Values of Young's modulus, elastic constant C44, elastic constant C33 and elastic constant C11 for a set of crystals that contain sulfur

This table lists the Young's modulus, elastic constant C44, elastic constant C33 and elastic constant C11 of 12 crystals that contain sulfur. All values were calculated with SevenNet-0 in SevenNet. Keep in mind that not every crystal here has been made. Some exist only on paper, and the calculations cannot tell which.

| crystal | Young's modulus (GPa) | C44 (GPa) | C33 (GPa) | C11 (GPa) |
|---|---|---|---|---|
| Ba2Hf2SO5 (I4/mmm) | 202.9 | 64 | 252 | 292.75 |
| Zr4HfS10 (I4/m) | 76.9 | 16 | 204 | 188.81 |
| SrSnSO2 (P4/mmm) | 146.9 | 34 | 189 | 218.58 |
| SrZrS2F2 (P4mm) | 104.0 | 35 | 185 | 144.10 |
| LuTaS4 (P-4m2) | 74.4 | 15 | 176 | 156.94 |
| La2CuS4 (I4/mmm) | 71.8 | 22 | 143 | 153.86 |
| Be3HgSe2S2 (P3m1) | 72.8 | 25 | 134 | 91.99 |
| ZnS (wurtzite) | 79.9 | 27 | 120 | 114.71 |
| Zn2CdHgS4 (P3m1) | 53.0 | 17 | 103 | 81.07 |
| ScAgS2 (P3m1) | 45.4 | 11 | 95 | 89.33 |
| ZnCd2HgS4 (P3m1) | 43.5 | 14 | 91 | 75.02 |
| Zn3Se2S (I-4m2) | 65.0 | 34 | 81 | 102.09 |

Which crystal has the highest Young's modulus? It is Ba2Hf2SO5, at 202.9 GPa. The lowest belongs to ZnCd2HgS4, at 43.5 GPa. There is a trend here. As the elastic constant C11 goes up, the Young's modulus tends to go up too. Expect some exceptions. Not every pair follows the trend. For Zr4HfS10 the elastic constant C11 is 188.81 GPa and the Young's modulus is 76.9 GPa. For SrZrS2F2 they are 144.10 GPa and 104.0 GPa. So Zr4HfS10 has the higher elastic constant C11, but its Young's modulus is lower. Look also at LuTaS4 and ZnS. Here LuTaS4 has the higher elastic constant C11 of the two, with 156.94 GPa against 114.71 GPa. Still, its Young's modulus of 74.4 GPa is lower than the 79.9 GPa found for ZnS. Look at the 3 crystals that contain mercury. On average their Young's modulus is 56.4 GPa. For all the others it is 96.4 GPa.